### Calculated distance to the site's neighbours, substitution energy and change in volume per atom of antimony-doped crystals

Each row gives the calculated distance to the site's neighbours, substitution energy and change in volume per atom for one of 10 antimony-doped crystals. The calculations used HSE06, run in the unnamed code.

| crystal | crystal structure | defect | mean distance to neighbours (Å) | substitution energy (eV) | change in volume (%) |
|---|---|---|---|---|---|
| Sc2BiP | P6_3/mmc | Sb-doped, cell of 32 atoms | 2.9371 | -0.578 | -0.3 |
| HgZnTe2 | I-42d | Sb-doped, cell of 32 atoms | 2.6865 | 1.565 | -0.2 |
| Ga2S3 | Cc | Sb-doped, cell of 40 atoms | 2.6025 | 2.386 | 2.1 |
| CuCSN | R3m | Sb-doped, cell of 32 atoms | 2.0853 | 2.146 | 3.3 |
| Zr5Ge3 | P6_3/mcm | Sb-doped, cell of 32 atoms | 3.0081 | 0.314 | 1.1 |
| Bi | R-3m | Sb-doped, cell of 32 atoms | 3.2900 | 0.013 | -0.4 |
| Mo3Ge | Pm-3n | Sb-doped, cell of 32 atoms | 2.8056 | 1.123 | 1.3 |
| In2Si2O7 | Fd-3m | Sb-doped, cell of 44 atoms | 1.9573 | 6.217 | 4.2 |
| Hf2Ge | I4/mcm | Sb-doped, cell of 24 atoms | 2.8706 | 0.698 | 1.6 |
| BP | wurtzite | Sb-doped, cell of 72 atoms | 2.1534 | 2.624 | 1.3 |

The highest substitution energy in the table belongs to Sb-doped In2Si2O7 (6.217 eV), the lowest to Sb-doped Sc2BiP (-0.578 eV). A larger distance to the site's neighbours generally goes with a lower substitution energy. Compare Sb-doped Ga2S3 and Sb-doped CuCSN. The distance to the site's neighbours is larger for Sb-doped Ga2S3 (2.6025 Å) than for Sb-doped CuCSN (2.0853 Å), while the substitution energy is higher for Sb-doped Ga2S3 (2.386 eV) than for Sb-doped CuCSN (2.146 eV). The defects carry no charge. Atoms removed or added are exchanged with the pure elements.